The table lists the gap between filled and empty levels and maximum shift of a host atom of 11 oxygen interstitials in crystals that contain oxygen, which we calculate with PBEsol in VASP.

```
crystal     crystal structure                            defect  gap between filled and empty levels (eV)  max. shift of a host atom (Å)
Li14P2N6O3                P-3  O interstitial, cell of 26 atoms                                       3.8                            0.6
NaAuO2                   Cmcm  O interstitial, cell of 33 atoms                                       1.2                            0.5
Cu2O                    Pn-3m  O interstitial, cell of 25 atoms                                       0.0                            0.4
CeO2                 fluorite  O interstitial, cell of 25 atoms                                       1.7                            0.2
InBiO3                    R32  O interstitial, cell of 31 atoms                                       0.1                            1.3
SrAl4O7                  C2/c  O interstitial, cell of 25 atoms                                       3.2                            0.8
AgO                    I4_1/a  O interstitial, cell of 33 atoms                                       0.0                            0.9
ZrO2                 P4_2/nmc  O interstitial, cell of 25 atoms                                       3.3                            1.2
SnO2                 I4_1/amd  O interstitial, cell of 31 atoms                                       1.0                            0.6
Zr3TiO8                 I-42m  O interstitial, cell of 25 atoms                                       3.0                            0.7
InFe4AgO8               I-4m2  O interstitial, cell of 29 atoms                                       0.0                            1.3
```

Comparing the maximum shift of a host atom with the gap between filled and empty levels, we see no consistent pattern.